The table below lists the work function, band gap, mean nearest-neighbour distance and surface energy of 13 films with (11-20) faces that contain selenium, all calculated with PBEsol in VASP 6.6.1.

```
crystal	crystal structure	film	work function (eV)	band gap (eV)	mean nearest-neighbour distance (Å)	surface energy (J/m²)
TaInSe2(11-20)	P-6m2	5.1 Å	4.226	0.00	2.6444	0.98
NaNbSe2(11-20)	P6_3/mmc	5.3 Å	4.109	0.00	2.6089	0.94
NiTeSe(11-20)	P3m1	5.6 Å	4.938	0.00	2.3585	0.77
Cd2SeS(11-20)	R-3m	5.9 Å	5.035	0.00	2.6898	0.74
Ni2SeS(11-20)	P-6m2	5.3 Å	5.040	0.00	2.2546	0.65
Pb3SeS2(11-20)	P-3m1	6.3 Å	4.233	0.00	2.8766	0.62
InAgSe2(11-20)	R-3m	5.9 Å	4.811	0.00	2.6943	0.62
Pb5Se2S3(11-20)	R-3m	6.3 Å	4.269	0.00	2.7802	0.61
CrCuSe2(11-20)	R3m	5.5 Å	4.958	0.00	2.3650	0.60
SnPbSe2(11-20)	R-3m	6.4 Å	4.178	0.00	2.8893	0.55
Cu2SeBr(11-20)	R3m	3.9 Å	5.449	0.00	2.2856	0.33
GeSb2Se4(11-20)	R-3m	5.8 Å	5.110	0.00	2.5040	0.26
ZrHfSe4(11-20)	R-3m	4.9 Å	4.875	0.00	2.6128	0.03
```

For the mean nearest-neighbour distance, the extremes are SnPbSe2(11-20) (2.8893 Å) and Ni2SeS(11-20) (2.2546 Å), the former being the largest and the latter the smallest. The work function and the mean nearest-neighbour distance tend to move in opposite directions: a larger work function mostly goes with a smaller mean nearest-neighbour distance. The trend does not hold for InAgSe2(11-20) and NaNbSe2(11-20). Although the work function of InAgSe2(11-20) is larger (4.811 eV against 4.109 eV), its mean nearest-neighbour distance of 2.6943 Å is larger than the 2.6089 Å of NaNbSe2(11-20).